Maximum atomic spin moment and gap between filled and empty levels in point defects in crystals that contain oxygen

VASP calculations with PBE+U provided the maximum atomic spin moment and gap between filled and empty levels of the 6 point defects in crystals that contain oxygen in the table. The crystal structures were relaxed beforehand with PBE, a different method from the one used for these values.

| crystal | crystal structure | defect | max. spin moment of an atom (μB) | gap between filled and empty levels (eV) |
|---|---|---|---|---|
| V2Mn2O7 | C2/m | In-doped, cell of 33 atoms | 4.6 | 0.00 |
| K3NaCr2O8 | P-3m1 | O vacancy (site 2 of 2), cell of 27 atoms | 2.0 | 0.00 |
| NaCuO2 | C2/m | 8.33% F | 0.5 | 0.03 |
| PbTiO3 | P4mm | Cl-doped, cell of 30 atoms | 0.7 | 0.13 |
| LaInCu2O4 | C2/m | 25% N, +2% biaxial strain in the (001) plane | 0.4 | 0.29 |
| BaSrTi2O6 | Amm2 | 8.33% N | 0.5 | 0.56 |

A larger gap between filled and empty levels tends to accompany a smaller maximum atomic spin moment, though not in every case. Cl-doped PbTiO3 departs from this tendency: its gap between filled and empty levels is larger than that of NaCuO2 with 8.33% F (0.13 eV against 0.03 eV), yet its maximum atomic spin moment is larger (0.7 μB against 0.5 μB).